The following table gives the maximum gap near the Fermi level and defect formation energy of 12 point defects in crystals that contain hafnium. The values are results of PBE+D3(BJ) calculations carried out in VASP.

<table>
<tr><th>crystal</th><th>crystal structure</th><th>defect</th><th>max. gap near the Fermi level (eV)</th><th>defect formation energy (eV)</th></tr>
<tr><td>HfNCl</td><td>R-3m</td><td>Hf vacancy, +1.6% biaxial strain in the (0001) plane, cell of 23 atoms</td><td>2.141</td><td>12.0</td></tr>
<tr><td>ZrHfSe3S</td><td>P3m1</td><td>Zr vacancy, cell of 23 atoms</td><td>0.469</td><td>6.5</td></tr>
<tr><td>ZrHf3Se3S5</td><td>Cm</td><td>Zr-on-Hf antisite (next to 5 S and 1 Se), cell of 24 atoms</td><td>0.392</td><td>0.1</td></tr>
<tr><td>HfS2</td><td>CdI2 type</td><td>S interstitial, −3% biaxial strain in the (0001) plane, cell of 28 atoms</td><td>0.593</td><td>4.5</td></tr>
<tr><td>ZrHf2SeS5</td><td>P3m1</td><td>Zr vacancy, cell of 35 atoms</td><td>0.591</td><td>6.8</td></tr>
<tr><td>Hf2SeS3</td><td>P3m1</td><td>Hf vacancy (next to 6 S), cell of 23 atoms</td><td>0.624</td><td>7.6</td></tr>
<tr><td>HfSeS</td><td>P3m1</td><td>Se-on-S antisite, cell of 27 atoms</td><td>0.495</td><td>0.6</td></tr>
<tr><td>Hf3SnS8</td><td>P-3m1</td><td>Hf vacancy (site 1 of 2), cell of 35 atoms</td><td>0.771</td><td>7.3</td></tr>
<tr><td>HfPtSe2S2</td><td>Pm</td><td>Pt-on-Hf antisite, cell of 24 atoms</td><td>0.462</td><td>3.4</td></tr>
<tr><td>HfSn2Se2S4</td><td>P3m1</td><td>Se-on-Sn antisite (next to 3 S and 3 Se), cell of 36 atoms</td><td>0.643</td><td>1.7</td></tr>
<tr><td>Hf2TiS6</td><td>P-3m1</td><td>Ti-on-Hf antisite, cell of 36 atoms</td><td>0.232</td><td>0.9</td></tr>
<tr><td>ZrHf3Se2S6</td><td>Cm</td><td>S-on-Se antisite (site 2 of 2), cell of 24 atoms</td><td>0.571</td><td>−0.6</td></tr>
</table>

Sorting the table by maximum gap near the Fermi level shows the defect formation energy increasing for the most part. A departure from this is found for the Se-on-Sn antisite in HfSn2Se2S4 and the Zr vacancy in ZrHfSe3S. Although the maximum gap near the Fermi level of the Se-on-Sn antisite in HfSn2Se2S4 is larger (0.643 eV versus 0.469 eV), its defect formation energy is lower (1.7 eV versus 6.5 eV). The S-on-Se antisite in ZrHf3Se2S6 and the Pt-on-Hf antisite in HfPtSe2S2 likewise depart from the tendency. With 0.571 eV against 0.462 eV, the S-on-Se antisite in ZrHf3Se2S6 has the larger maximum gap near the Fermi level, but its defect formation energy (−0.6 eV) is lower than that of the Pt-on-Hf antisite in HfPtSe2S2 (3.4 eV). The largest maximum gap near the Fermi level belongs to the Hf vacancy in HfNCl (2.141 eV) and the smallest to the Ti-on-Hf antisite in Hf2TiS6 (0.232 eV).